Point defects in crystals that contain magnesium: maximum atomic spin moment and gap between filled and empty levels

Here are 10 point defects in crystals that contain magnesium, and for each one we've got the maximum atomic spin moment and gap between filled and empty levels, computed with PBE0@PBE using GPAW 26.7.0. The geometries come from an earlier relaxation with PBE.

| crystal | crystal structure | defect | max. spin moment of an atom (μB) | gap between filled and empty levels (eV) |
|---|---|---|---|---|
| MgCdPCl | I2_12_12_1 | Ge-doped, cell of 32 atoms | 0.135 | 1.909 |
| CaMgC4 | Cm | C vacancy (site 4 of 4), cell of 23 atoms | 0.468 | 2.322 |
| Mg2C2S3O3 | C2 | N-doped, cell of 30 atoms | 0.189 | 2.129 |
| CaMgH4 | P2_1/m | H vacancy (site 3 of 4), cell of 23 atoms | 0.056 | 1.788 |
| MgGa2O4 | spinel | Mg vacancy, cell of 27 atoms | 0.286 | 1.889 |
| MgF2 | P4_2/mnm | O-doped, +1.5% biaxial strain in the (001) plane, cell of 24 atoms | 0.515 | 5.121 |
| Mg2B2O5 | P-1 | 5% N | 0.291 | 3.925 |
| MgZnSeS | Pmm2 | As-doped, cell of 32 atoms | 0.244 | 1.917 |
| MgZnF4 | P-42_1m | Sb-doped, cell of 24 atoms | 0.326 | 2.221 |
| MgZnO2 | Cm | 8.33% N | 0.255 | 2.569 |

The largest maximum atomic spin moment in the table belongs to O-doped MgF2, at 0.515 μB, and the smallest to the H vacancy in CaMgH4, at 0.056 μB. There's a general trend here: the larger the maximum atomic spin moment, the larger the gap between filled and empty levels, more or less. One exception is the Mg vacancy in MgGa2O4 against N-doped Mg2C2S3O3: the Mg vacancy in MgGa2O4 has the larger maximum atomic spin moment (0.286 μB versus 0.189 μB), but its gap between filled and empty levels is smaller, 1.889 eV versus 2.129 eV. With maximum atomic spin moment at 0.286 μB and 0.291 μB, the Mg vacancy in MgGa2O4 and Mg2B2O5 with 5% N are practically twins there, but not in gap between filled and empty levels, where they have 1.889 eV and 3.925 eV.